Calculated density of states near the Fermi level and maximum zone-centre phonon frequency without LO shift for crystals that contain niobium

For 11 crystals that contain niobium we calculated density of states near the Fermi level and maximum zone-centre phonon frequency without LO shift with PBEsol, using SIESTA, and collected the results in the table.

| crystal | structure | DOS within 0.2 eV of the Fermi level (states/eV per atom) | max. phonon at Γ, no LO shift (cm⁻¹) |
|---|---|---|---|
| NbH2 | fluorite | 0.3 | 1302.5 |
| Nb2CN | P-3m1 | 0.4 | 731.1 |
| NbMoN2 | P-3m1 | 0.4 | 612.0 |
| Li2NbF6 | P-31m | 1.1 | 596.2 |
| NbC | rock salt | 0.4 | 542.5 |
| Nb2SiN | P4/mmm | 0.6 | 516.3 |
| TiNb3N4 | Pm-3m | 0.5 | 507.8 |
| NbS | NiAs type | 0.7 | 396.6 |
| NbMo | Cmmm | 0.6 | 252.8 |
| Nb2Ru | I4/mmm | 0.9 | 250.4 |
| TaNb | Cmmm | 1.4 | 170.7 |

In most pairs, the crystal with the higher maximum zone-centre phonon frequency without LO shift has the lower density of states near the Fermi level. The tendency does not hold for Li2NbF6 and NbMo. The maximum zone-centre phonon frequency without LO shift of Li2NbF6 is higher, at 596.2 cm⁻¹ against 252.8 cm⁻¹, but its density of states near the Fermi level is higher: 1.1 states/eV per atom against 0.6 states/eV per atom. The density of states near the Fermi level ranges from 0.3 states/eV per atom for NbH2 up to 1.4 states/eV per atom for TaNb. The 4 crystals that contain nitrogen have a mean density of states near the Fermi level of 0.5 states/eV per atom. The others average 0.8 states/eV per atom.